**Maximum atomic spin moment, maximum shift of a host atom, defect formation energy and outward shift of the neighbours of point defects in crystals that contain barium**

The table lists 8 point defects in crystals that contain barium with their maximum atomic spin moment, maximum shift of a host atom, defect formation energy and outward shift of the neighbours. All values come from PBE calculations run in Quantum ESPRESSO.

```
crystal    crystal structure                                                                 defect  max. spin moment of an atom (μB)  max. shift of a host atom (Å)  defect formation energy (eV)  mean outward shift of neighbours (Å)
Ba2ZrO4               I4/mmm                                           Zr vacancy, cell of 34 atoms                              0.54                            0.3                        15.281                                  0.17
BaSr2P2O8               R-3m                                            P vacancy, cell of 25 atoms                              0.20                            1.8                        13.041                                 -0.34
Ba3ZrSnO7               I4mm                             Ba vacancy (site 1 of 3), cell of 23 atoms                              0.25                            0.1                         8.024                                  0.06
BaSrF4                  R-3m                                           Sr vacancy, cell of 23 atoms                              0.20                            0.3                        13.363                                  0.26
BaF2                fluorite                                           Ba vacancy, cell of 23 atoms                              0.17                            0.3                        13.282                                  0.31
BaZrO3                P4/mmm  Ba vacancy, +1.5% biaxial strain in the (001) plane, cell of 29 atoms                              0.15                            0.1                         8.311                                  0.11
BaSrTi2O6                R3m                             Ti vacancy (site 1 of 2), cell of 29 atoms                              0.77                            0.4                        14.270                                  0.31
BaTiO3                  Amm2                                           Ti vacancy, cell of 29 atoms                              0.40                            0.4                        13.868                                  0.22
```

Put the maximum atomic spin moment next to the defect formation energy. Where the maximum atomic spin moment is larger, the defect formation energy is mostly higher as well. Compare the Ba vacancy in Ba3ZrSnO7 with the Ba vacancy in BaF2. The maximum atomic spin moment is 0.25 μB for the Ba vacancy in Ba3ZrSnO7 and 0.17 μB for the Ba vacancy in BaF2. The defect formation energy is 8.024 eV for the Ba vacancy in Ba3ZrSnO7 and 13.282 eV for the Ba vacancy in BaF2. So here the trend breaks, since the defect formation energy of the Ba vacancy in Ba3ZrSnO7 is lower. The Ti vacancy in BaSrTi2O6 has the largest maximum atomic spin moment here, 0.77 μB. The Ba vacancy in BaZrO3 has the smallest, 0.15 μB.

All defects are taken as neutral. The energies refer to atoms exchanged with the pure elements.